# Table of Young's modulus and elastic constant C11 for crystals of space group I-4m2

With UPET 0.3.1, the Young's modulus and elastic constant C11 were computed at the PET-OMat-S level for 14 crystals of space group I-4m2, which are collected in the following table.

```
crystal     Young's modulus (GPa)  C11 (GPa)
Ga2InN3                       211     280.39
Li2CoCuO4                     182     213.50
LaCoCuSi2                     159     194.60
AlGa2As2N                     117     158.43
TiCu2Ag                        86     139.36
Ga7SbAs6                       89     110.30
Zn4BeSe5                       78     105.07
Zn5TeSe2S2                     72     102.37
MgZn2Se2S                      62      94.67
Al2InSb2As                     66      88.68
Hg5Te2S3                       39      68.53
Mg5TeSe4                       39      65.68
CsRb2Ga9                       49      60.60
SrEuGe4                        29      49.42
```

For most crystals in the table, a higher elastic constant C11 is accompanied by a higher Young's modulus. One deviation is found for Hg5Te2S3 and CsRb2Ga9. The elastic constant C11 is 68.53 GPa for Hg5Te2S3 and 60.60 GPa for CsRb2Ga9, while the Young's modulus is 39 GPa and 49 GPa, so the Young's modulus of Hg5Te2S3 is lower despite its higher elastic constant C11. Among the listed crystals, the Young's modulus of Ga2InN3 is highest and that of SrEuGe4 is lowest, with 211 GPa and 29 GPa respectively.